### Calculated density of states near the Fermi level and distance to the site's neighbours for point defects in crystals that contain titanium

The following table covers 9 point defects in crystals that contain titanium and gives their density of states near the Fermi level and distance to the site's neighbours as calculated with PBE in the unnamed plane-wave code.

```
crystal,crystal structure,defect,DOS within 0.4 eV of the Fermi level (states/eV per atom),mean distance to neighbours (Å)
ZrTi2N3,I4/mmm,"Hf-doped, cell of 30 atoms",0.41,2.2250
Zr2HfTiSi4,Pm,"Mo-doped, cell of 32 atoms",0.39,2.6603
TiN,rock salt,12.5% O,0.40,2.2171
Ti3Al2Mo3C4,P3m1,"Fe-doped, cell of 48 atoms",0.44,1.9889
Hf3TiN2,Cc,"Nb-doped, cell of 36 atoms",0.46,2.2003
ZrTi2C3,P-3m1,"P-doped, cell of 24 atoms",0.20,2.3963
Ti2SiGe,Pmmm,"Ga-doped, −1.2% biaxial strain in the (100) plane, cell of 32 atoms",0.66,2.7811
Hf3TiN4,C2/m,"Zr-doped, +1.5% biaxial strain in the (010) plane, cell of 32 atoms",0.38,2.2872
HfTiSbP,P6_3mc,"Cl-doped, cell of 32 atoms",0.38,2.6222
```

We see no clear trend linking the distance to the site's neighbours to the density of states near the Fermi level in these data. At 0.66 states/eV per atom, the density of states near the Fermi level of Ga-doped Ti2SiGe is the highest in the set. P-doped ZrTi2C3 has the lowest, 0.20 states/eV per atom.